This brief covers 10 crystals that contain tin. The density, volume per atom and formation energy in the table come from my rev-vdW-DF2 calculations in VASP. The mean atomic mass needs no calculation. It is fixed by the formula.

| crystal | density (g/cm³) | volume per atom (Å³) | mean atomic mass (u) | formation energy (eV/atom) |
|---|---|---|---|---|
| SnTe (R-3m) | 6.097 | 33.539 | 123 | -0.25 |
| SnTe (Pnma) | 6.366 | 32.123 | 123 | -0.28 |
| SnCl2 (fluorite) | 3.839 | 27.337 | 63 | -1.14 |
| CaSn2PbI4F4 (P4mm) | 5.798 | 25.496 | 89 | -1.98 |
| Ge2Sn2SeS7 (P3m1) | 4.364 | 21.755 | 57 | -0.36 |
| TiSnS4 (C2/m) | 3.871 | 21.079 | 49 | -0.92 |
| BaSnCO (P3m1) | 5.688 | 20.730 | 71 | -0.72 |
| GeSnO2 (Pmc2_1) | 5.313 | 17.450 | 56 | -1.33 |
| LiSn2C4 (Amm2) | 4.645 | 14.934 | 42 | 0.69 |
| Ga2Sn2O5 (P-3m1) | 6.577 | 12.817 | 51 | -1.37 |

I see a tendency for a larger volume per atom to go with a higher mean atomic mass. It is not without exceptions. Ge2Sn2SeS7 and BaSnCO do not fit the tendency. With 21.755 Å³ against 20.730 Å³, Ge2Sn2SeS7 has the larger volume per atom, while its mean atomic mass of 57 u is lower than the 71 u of BaSnCO. The 3 crystals that contain oxygen have a mean volume per atom of 16.999 Å³. The others average 25.180 Å³. A calculation like this cannot tell me whether all of these crystals can be made. Some of them are known only on paper.